**Calculated density and mean nearest-neighbour distance for crystals of space group Imm2**

The density and mean nearest-neighbour distance of 12 crystals of space group Imm2 are tabulated below. I obtained them from calculations with PBEsol, carried out in GPAW. I derived the mean atomic mass from each formula. It is not an output of the calculations.

```
crystal       density (g/cm³)  mean atomic mass (u)  mean nearest-neighbour distance (Å)
HfTi2SnO8               6.328                  43.4                                 1.97
CsRbIn2BrCl5            3.568                  70.5                                 2.80
Ge9C                    5.425                  66.6                                 2.28
GeBi2Te2Se2             7.152                 129.1                                 2.78
GeC3                    5.224                  27.2                                 1.63
Na5LiS3                 1.852                  24.2                                 2.69
CrAl2B2                 3.709                  25.5                                 1.96
CuRhF8                  4.089                  31.8                                 1.83
In5As3P2                5.312                  86.1                                 2.58
Si7Sn3                  3.841                  55.3                                 2.43
In3Sb2P                 5.531                 103.2                                 2.64
Sn2Pb3Te3Se2            7.662                 140.0                                 3.06
```

I see a tendency for the density to follow the mean atomic mass: where the mean atomic mass is higher, the density is mostly higher too. Not every crystal fits. Compared with GeC3, CsRbIn2BrCl5 has a higher mean atomic mass (70.5 u versus 27.2 u) but a lower density (3.568 g/cm³ versus 5.224 g/cm³). CsRbIn2BrCl5 is the less dense of the two even though its atoms are heavier. The reason is its volume per atom, which is 32.81 Å³ for CsRbIn2BrCl5 and 8.63 Å³ for GeC3. I find the highest density for Sn2Pb3Te3Se2, 7.662 g/cm³, and the lowest density for Na5LiS3, 1.852 g/cm³. These calculations do not show whether all of these crystals can be made. Some of them exist only on paper.